This table contains density, volume per atom and maximum zone-centre phonon frequency without LO shift of 18 crystals of four elements. The values come from MACE-MPA-0 calculations run in MACE. The mean atomic mass follows directly from the composition and is not a calculation result.

```
crystal      structure  mean atomic mass (u)  density (g/cm³)  volume per atom (Å³)  max. phonon at Γ, no LO shift (cm⁻¹)
Sc2In3B3N8          Pm                 36.18              5.3                  11.4                                 947.8
Ba2SrTi3O9        Cmmm                 43.32              5.6                  12.8                                 732.7
Ti2GaCuS6       P4/mmm                 42.14              3.5                  20.3                                 378.7
Si3Ge2PbC2        P3m1                 57.59              5.7                  16.7                                 738.1
CoNiOsSi6         P3m1                 52.93              6.3                  13.9                                 351.8
TiTaNb2N4         R-3m                 58.83              9.2                  10.6                                 528.8
NiCu3Au2Sn2         Pm                110.09             11.5                  15.9                                 168.2
CdCuPb2O4       P4/mmm                 81.79              8.0                  17.0                                 591.1
Zr2ZnNi2Ge        Amm2                 72.97              7.9                  15.3                                 266.7
Sc3Ta2N3O4       I-4m2                 50.23              6.7                  12.5                                 823.8
LuSc2TiO6          R32                 40.87              5.6                  12.0                                 652.0
SrSc2PbO6       P4/mmm                 48.07              5.7                  14.1                                 606.0
InGeSbS4         I-4m2                 62.49              4.5                  22.9                                 267.8
In2CdSnO6        P-6m2                 55.68              6.4                  14.4                                 600.2
Sr2CaWO6          Pmmn                 49.52              5.5                  14.9                                 818.9
NiPdRh4S8        F-43m                 59.52              5.8                  17.1                                 329.5
BaCaMn2O6        P-6m2                 38.33              4.7                  13.5                                 662.8
AlGa2In2N5        R-3m                 46.61              7.2                  10.7                                 642.7
```

The highest maximum zone-centre phonon frequency without LO shift in the table belongs to Sc2In3B3N8 (947.8 cm⁻¹), the lowest to NiCu3Au2Sn2 (168.2 cm⁻¹). Maximum zone-centre phonon frequency without LO shift and mean atomic mass tend to move in opposite directions here. Crystals with a higher maximum zone-centre phonon frequency without LO shift mostly show a lower mean atomic mass. Si3Ge2PbC2 and Ti2GaCuS6 do not follow this tendency. Si3Ge2PbC2 has the higher maximum zone-centre phonon frequency without LO shift (738.1 cm⁻¹ against 378.7 cm⁻¹), but its mean atomic mass is higher (57.59 u against 42.14 u). The mean maximum zone-centre phonon frequency without LO shift is 279.1 cm⁻¹ among the 4 crystals that contain nickel and 642.2 cm⁻¹ among the rest.